# Band gap, volume per atom and shortest interatomic distance of crystals that contain mercury

None of the values below were measured. The band gap, volume per atom and shortest interatomic distance of these 14 crystals that contain mercury were calculated with PBEsol in the unnamed code.

```
crystal        structure  band gap (eV)  volume per atom (Å³)  shortest distance (Å)
Ba2CuHgO4         P4/mmm           0.00                 17.72                  1.926
TiHgO3              R-3c           1.46                 11.31                  1.973
HgSb2O6            P-31m           0.53                 13.28                  2.005
HgO               P3_121           1.44                 16.49                  2.028
HgO          zinc blende           0.00                 17.54                  2.250
Tl2HgSiSe4         I-42m           0.64                 26.19                  2.307
HgS               P3_221           1.23                 23.28                  2.386
HgF2            fluorite           0.80                 14.16                  2.398
HgS          zinc blende           0.00                 25.36                  2.544
HgSe         zinc blende           0.00                 28.84                  2.656
Hg4Pt              Im-3m           0.00                 24.17                  2.697
HgS            rock salt           0.00                 20.24                  2.727
HgTe         zinc blende           0.00                 34.49                  2.819
HgI2        2H-MoS2 type           0.00                 32.44                  3.012
```

HgI2 tops the list for shortest interatomic distance with 3.012 Å, while Ba2CuHgO4 comes last with 1.926 Å. By and large, the larger the shortest interatomic distance, the larger the volume per atom. The tendency has exceptions, among them HgS (rock salt) and Tl2HgSiSe4. Although the shortest interatomic distance of HgS (rock salt) is larger, at 2.727 Å against 2.307 Å, its volume per atom is smaller: 20.24 Å³ against 26.19 Å³.